The Fermi velocities of crystals of three elements

The following table contains the Fermi velocities of 9 crystals of three elements. None of the values are measured. They were obtained from calculations with r2SCAN in the unnamed code. Structural relaxation was done separately, with PBEsol, before the properties were calculated. The mean atomic mass is not a result of the calculations. It follows directly from the chemical formula.

| crystal | structure | mean Fermi velocity (×10⁵ m/s) | mean atomic mass (u) |
|---|---|---|---|
| TaNb2Re | P2/m | 5.8 | 138.2 |
| InAgSn | Amm2 | 11.8 | 113.8 |
| CoCuSn2 | P-3m1 | 5.9 | 90.0 |
| WSiC2 | R3m | 3.5 | 59.0 |
| TiNbSi2 | Immm | 5.7 | 49.2 |
| CrMoN2 | Cm | 3.9 | 44.0 |
| Co2NF | C2/m | 2.3 | 37.7 |
| FeNiB2 | Amm2 | 4.6 | 34.0 |
| ScCrH2 | Pmmm | 3.8 | 24.7 |

The Fermi velocity and the mean atomic mass tend to rise together: most crystals with a higher Fermi velocity also have a higher mean atomic mass. Not every pair follows this rule. With 4.6 ×10⁵ m/s against 3.5 ×10⁵ m/s, FeNiB2 has a higher Fermi velocity than WSiC2, but its mean atomic mass is lower: 34.0 u compared with 59.0 u.

The Fermi velocity ranges from 2.3 ×10⁵ m/s for Co2NF to 11.8 ×10⁵ m/s for InAgSn. Although TaNb2Re and CoCuSn2 are almost equal in Fermi velocity, at 5.8 ×10⁵ m/s and 5.9 ×10⁵ m/s, their mean atomic mass differs markedly: 138.2 u against 90.0 u.